Below are the Young's modulus and Debye temperature of 16 crystals of four elements. All values come from MACE-MPA-0 calculations run in MACE.

| crystal | structure | Young's modulus (GPa) | elastic Debye temperature (K) |
|---|---|---|---|
| YScSi2O7 | C2/c | 160.7 | 588.82 |
| LuV2BiO8 | I-4 | 139.5 | 398.98 |
| Sr2CaPbO | P4/mmm | 83.2 | 276.77 |
| LiAlPtSn | F-43m | 26.2 | 135.46 |
| Ta4Nb2CN2 | P1 | 283.5 | 403.13 |
| TiNbV2O8 | P2/m | 167.9 | 551.98 |
| Ti4Pt4Sn3Pb | P-43m | 120.2 | 253.77 |
| Y2GaInN4 | Pm | 101.0 | 351.13 |
| SiGeSn2O8 | Cmm2 | 291.1 | 657.17 |
| LaCd2SbO6 | R-3 | 146.8 | 396.85 |
| LaScAs2O8 | I-4m2 | 103.7 | 402.76 |
| BaCaPd4As4 | I4/mmm | 63.7 | 223.85 |
| Al5Ni2Cu2Ir | Cm | 176.3 | 440.30 |
| ZrCrCN | Cm | 268.3 | 597.21 |
| GaInAg2O4 | P2/m | 109.5 | 337.95 |
| Ca4SeS3O12 | Pm | 71.2 | 409.34 |

The highest Young's modulus in the table belongs to SiGeSn2O8 (291.1 GPa), and the lowest to LiAlPtSn (26.2 GPa). The Debye temperature and the Young's modulus mostly move together here. A crystal with a higher Debye temperature usually also has a higher Young's modulus. For Ca4SeS3O12 against Ti4Pt4Sn3Pb it works the other way: the higher Debye temperature belongs to Ca4SeS3O12 (409.34 K against 253.77 K), but the Young's modulus of Ca4SeS3O12 is lower (71.2 GPa against 120.2 GPa).